Data set of ionisation energy and electron affinity for films with (100) faces that contain oxygen

Here you will find calculated values of the ionisation energy and electron affinity for 11 films with (100) faces that contain oxygen. The calculations were done with PBE+D3(BJ) in CP2K. The calculations use structures that had first been relaxed with PBEsol.

<table>
<tr><th>crystal</th><th>crystal structure</th><th>film</th><th>ionisation energy (eV)</th><th>electron affinity (eV)</th></tr>
<tr><td>K2HgO2(100)</td><td>I4/mmm</td><td>7.8 Å</td><td>2.781</td><td>1.5</td></tr>
<tr><td>KLaC2O6(100)</td><td>Pmn2_1</td><td>10.2 Å</td><td>5.758</td><td>2.3</td></tr>
<tr><td>Al2O3(100)</td><td>C2/m</td><td>17.2 Å</td><td>7.036</td><td>2.6</td></tr>
<tr><td>Bi2SeO2(100)</td><td>I4/mmm</td><td>7.7 Å</td><td>4.777</td><td>3.4</td></tr>
<tr><td>CuBiTeO(100)</td><td>P4/nmm</td><td>8.0 Å</td><td>3.712</td><td>3.6</td></tr>
<tr><td>Mg2Sn3O8(100)</td><td>C2/m</td><td>9.9 Å</td><td>6.574</td><td>4.1</td></tr>
<tr><td>AlInO3(100)</td><td>C2/m</td><td>6.3 Å</td><td>6.801</td><td>4.2</td></tr>
<tr><td>MgZn5O6(100)</td><td>C2</td><td>14.5 Å</td><td>6.108</td><td>4.8</td></tr>
<tr><td>SnSiO4(100)</td><td>I-4</td><td>5.3 Å</td><td>7.750</td><td>5.3</td></tr>
<tr><td>SiGeO4(100)</td><td>Pmn2_1</td><td>8.3 Å</td><td>6.867</td><td>5.8</td></tr>
<tr><td>GeO2(100)</td><td>rutile</td><td>6.6 Å</td><td>8.416</td><td>6.1</td></tr>
</table>

GeO2(100) has the highest ionisation energy in this set, 8.416 eV, while K2HgO2(100) has the lowest, 2.781 eV. As a general tendency, the electron affinity is larger where the ionisation energy is higher. Al2O3(100) and MgZn5O6(100) go against this tendency. The ionisation energy of Al2O3(100) (7.036 eV) is higher than that of MgZn5O6(100) (6.108 eV), yet its electron affinity (2.6 eV) is smaller than the electron affinity of MgZn5O6(100) (4.8 eV).